## Computed bulk modulus and effective hole mass for crystals that contain caesium

Here we compare 11 crystals that contain caesium by their bulk modulus and effective hole mass. Every value comes from a PBEsol calculation in VASP 6.6.1.

```
crystal      structure  bulk modulus (GPa)  hole mass (mₑ)
Cs2CdPbI6        Fm-3m                20.0            0.47
Cs2CdPbBr6       Fm-3m                25.4            0.52
Cs2CdPbCl6       Fm-3m                30.1            0.57
Cs2PtS2           Immm                36.6            0.99
Cs2HgS         Heusler                18.1            0.99
CsKHCl            P4mm                13.1            1.07
Cs3Rb2I3Br2     I4/mmm                11.1            1.08
Cs3RbBr4         Im-3m                16.0            1.33
CsKS            P4/nmm                18.1            1.62
Cs2RbKS6            Cm                15.9            2.95
Cs2PdBr3Cl        Amm2                10.1            3.28
```

Crystals with a higher bulk modulus mostly have a smaller effective hole mass. Compare Cs2PtS2 with Cs2CdPbI6. The bulk modulus is higher for Cs2PtS2, 36.6 GPa against 20.0 GPa, and still the effective hole mass of Cs2PtS2 is larger: 0.99 mₑ against 0.47 mₑ. Another exception involves CsKS and CsKHCl. The bulk modulus of CsKS is higher, at 18.1 GPa compared with 13.1 GPa, but its effective hole mass is larger: 1.62 mₑ versus 1.07 mₑ. The largest effective hole mass belongs to Cs2PdBr3Cl (3.28 mₑ) and the smallest to Cs2CdPbI6 (0.47 mₑ). On average, the effective hole mass comes to 0.52 mₑ for the 3 crystals that contain lead and to 1.66 mₑ for the rest. Each step down the group brings a smaller value of the effective hole mass: Cs2CdPbCl6 0.57 mₑ, Cs2CdPbBr6 0.52 mₑ, Cs2CdPbI6 0.47 mₑ.